Density, density of states near the Fermi level and mean nearest-neighbour distance for crystals that contain cerium

Here is what I got for 11 crystals that contain cerium. The table lists their density, density of states near the Fermi level and mean nearest-neighbour distance, all calculated with PBE in VASP.

| crystal | structure | density (g/cm³) | DOS within 0.2 eV of the Fermi level (states/eV per atom) | mean nearest-neighbour distance (Å) |
|---|---|---|---|---|
| CeNiSi2 | Cmcm | 6.2 | 1.1 | 2.50 |
| CeCo2SiGe | I4mm | 7.5 | 1.2 | 2.46 |
| CeTiSO2 | P4/mmm | 5.6 | 1.3 | 2.23 |
| CeSn3 | Cu3Au type | 7.8 | 1.4 | 3.34 |
| Ce2Br3Cl3 | Pm | 4.5 | 1.5 | 2.96 |
| LaCeTa2Te2 | P4mm | 8.4 | 1.5 | 3.03 |
| CeAsS | P4/nmm | 6.2 | 1.8 | 2.84 |
| Ce2BiO2 | I4/mmm | 8.1 | 2.1 | 2.58 |
| Ce4CdCu2Au | Pmmm | 9.2 | 2.2 | 2.96 |
| Ce4ZnCu2Au | Pmmm | 9.1 | 2.3 | 2.97 |
| Ce4Cu2AuPd | Pmmm | 9.5 | 2.3 | 2.98 |

The 3 crystals that contain copper have a mean density of states near the Fermi level of 2.3 states/eV per atom, the others one of 1.5 states/eV per atom. I see a tendency for a higher density of states near the Fermi level to come with a higher density, with a few entries that don't follow it. One case that doesn't fit is Ce2Br3Cl3 compared with CeCo2SiGe. The density of states near the Fermi level of Ce2Br3Cl3 is 1.5 states/eV per atom and that of CeCo2SiGe is 1.2 states/eV per atom, but the density of Ce2Br3Cl3 (4.5 g/cm³) is lower than the 7.5 g/cm³ of CeCo2SiGe.